The table lists the c-axis Drude plasma energy and elastic constant C13 of 16 crystals that contain tungsten, all calculated with PBEsol in the unnamed code.

| crystal | structure | c-axis Drude plasma energy (eV) | C13 (GPa) |
|---|---|---|---|
| Cu2PtW | P4/mmm | 3.4 | 212 |
| AgIr2W | P4/mmm | 5.9 | 188 |
| NbWC | P4/nmm | 6.5 | 193 |
| TiWN | P4/nmm | 2.3 | 164 |
| VWSi2Ge2 | P4/mmm | 2.0 | 88 |
| TaWMoP3 | P-6 | 4.1 | 180 |
| Al3W2 | I4/mmm | 4.0 | 119 |
| Ta2WN3 | P-62m | 5.4 | 215 |
| TaW2N3 | P-62m | 6.5 | 237 |
| Hf2WCN2 | P3m1 | 1.9 | 108 |
| Ti3Cu2W | P4/mmm | 3.6 | 131 |
| AlRh2W | P4/mmm | 5.2 | 189 |
| W3Mo | P4/mmm | 7.7 | 201 |
| HfWSi | I4mm | 3.8 | 130 |
| TiW2 | CdI2 type | 5.9 | 185 |
| TaW2N3 | P-6m2 | 5.4 | 263 |

Crystals with a higher c-axis Drude plasma energy mostly had a higher elastic constant C13 as well. TiW2 and Cu2PtW went against this. With a c-axis Drude plasma energy of 5.9 eV, TiW2 exceeded Cu2PtW, at 3.4 eV, yet the elastic constant C13 of TiW2 was 185 GPa and thus lower than the 212 GPa of Cu2PtW. No crystal in the table had a c-axis Drude plasma energy above that of W3Mo, which was 7.7 eV, or below that of Hf2WCN2, which was 1.9 eV.